The following table holds 14 crystals of space group P-4m2 that contain antimony together with their linear thermal expansion coefficient at 300 K, Debye temperature and entropy at 298 K, all calculated by me with PET-OMAD-S in UPET 0.3.1.

| crystal | linear thermal expansion at 300 K (×10⁻⁶/K) | elastic Debye temperature (K) | entropy at 298 K (J/(K·mol of atoms)) |
|---|---|---|---|
| Mg2AgAuSb2 | 18.2 | 187.6 | 40.5 |
| Mg2NiAgSb2 | 16.0 | 288.1 | 34.6 |
| Mg2AgPdSb2 | 16.0 | 238.8 | 37.3 |
| LuYNi2Sb2 | 12.0 | 309.2 | 35.8 |
| Sc2NiPdSb2 | 10.0 | 339.9 | 32.7 |
| Nb2FeRuSb2 | 7.9 | 350.7 | 30.2 |
| LuYPt2Sb2 | 7.9 | 257.8 | 39.9 |
| Nb2Fe2SbAs | 7.3 | 402.2 | 27.9 |
| NbVFe2Sb2 | 7.2 | 332.9 | 28.6 |
| TaNbRu2Sb2 | 5.7 | 300.2 | 32.9 |
| GaBSb2 | 5.4 | 296.9 | 30.5 |
| B2SbP | 4.3 | 576.2 | 16.1 |
| AlIn3Sb4 | 4.3 | 205.5 | 41.5 |
| Al3GaSb4 | 3.5 | 268.5 | 34.4 |

Among these crystals, the Debye temperature of B2SbP is highest, at 576.2 K, while that of Mg2AgAuSb2 is lowest, at 187.6 K. The Debye temperature and the entropy at 298 K tend to move in opposite directions: where the Debye temperature is higher, the entropy at 298 K is mostly lower. The tendency does not hold for LuYNi2Sb2 and GaBSb2: although the Debye temperature of LuYNi2Sb2 (309.2 K) is higher than that of GaBSb2 (296.9 K), the entropy at 298 K of LuYNi2Sb2 (35.8 J/(K·mol of atoms)) is higher than that of GaBSb2 (30.5 J/(K·mol of atoms)). The 3 crystals that contain magnesium have a mean Debye temperature of 238.2 K. For the others the mean is 330.9 K.

Whether all of these crystals can be made is not something these calculations show, and some exist only on paper.